Crystals that contain tellurium: minimum direct gaps

This table reports calculated minimum direct gaps for 10 crystals that contain tellurium. The calculations were made with G0W0@r2SCAN in VASP 6.6.1. The crystal structures were relaxed beforehand with a different method, HSE06+D3. The mean atomic mass is fixed by the formula of each crystal and is therefore not a calculated result.

| crystal | structure | mean atomic mass (u) | minimum direct gap (eV) |
|---|---|---|---|
| Al2TeSe | P-6m2 | 65.1 | 2.647 |
| La2Te2S | R-3m | 113.0 | 2.224 |
| Sn4TeS7 | P3m1 | 68.9 | 1.822 |
| W2TeSe2S | P3m1 | 114.2 | 1.373 |
| Ga2TeSe | P-6m2 | 86.5 | 1.349 |
| Ga7InTe3Se5 | P3m1 | 86.3 | 1.305 |
| In2TeSe | P-6m2 | 109.1 | 0.905 |
| Bi2Te2S | R-3m | 141.0 | 0.726 |
| Bi2Te3 | R3m | 160.2 | 0.706 |
| Bi3SbTe4Se2 | Pm | 141.7 | 0.557 |

A higher mean atomic mass usually goes with a smaller minimum direct gap in this table. Compared with Ga7InTe3Se5, La2Te2S has a higher mean atomic mass, 113.0 u against 86.3 u. Its minimum direct gap, however, is larger: 2.224 eV for La2Te2S and 1.305 eV for Ga7InTe3Se5. Each step down the group in Al2TeSe 2.647 eV, Ga2TeSe 1.349 eV, In2TeSe 0.905 eV brings a decrease in minimum direct gap. Averaged over the 3 crystals that contain bismuth, the minimum direct gap is 0.663 eV. For the rest of the table, the mean is 1.661 eV.